Calculated elastic constant C13, transverse speed of sound and effective hole mass of crystals of three elements

The table lists the elastic constant C13, transverse speed of sound and effective hole mass of 12 crystals of three elements, calculated with PBEsol in VASP 6.6.1.

```
crystal   structure  C13 (GPa)  transverse speed of sound (km/s)  hole mass (mₑ)
Mg6CdO7      I4/mmm         96                             4.774            0.61
GaInN2         P3m1         92                             3.290            0.14
B4AsP3        I-42m         79                             6.499            0.28
Al3AsP2       P-4m2         62                             3.921            0.32
AlGaS3          R32         56                             3.469            0.59
GaAl3As4      P-4m2         53                             3.139            0.19
YAsO3           R3m         51                             2.285            2.26
Al2GaSb3      I-4m2         39                             2.522            0.12
LaTlS2         R-3m         33                             1.952            0.39
CsBiS2         R-3m         28                             2.002            0.72
KLiTe      P6_3/mmc         11                             2.103            0.54
CsMgBi       P4/nmm         10                             1.429            0.39
```

The elastic constant C13 mostly rises with the transverse speed of sound: a higher transverse speed of sound tends to mean a higher elastic constant C13. Compare Al3AsP2 with GaInN2: transverse speed of sound 3.921 km/s against 3.290 km/s, elastic constant C13 62 GPa against 92 GPa. The transverse speed of sound of Al3AsP2 is higher, and still its elastic constant C13 is lower. One more counterexample is given by KLiTe and LaTlS2. The transverse speed of sound of KLiTe, 2.103 km/s, is higher than the 1.952 km/s of LaTlS2, yet the elastic constant C13 of KLiTe, 11 GPa, is lower than the 33 GPa of LaTlS2. Of all entries, Mg6CdO7 has the highest elastic constant C13 (96 GPa) and CsMgBi the lowest (10 GPa).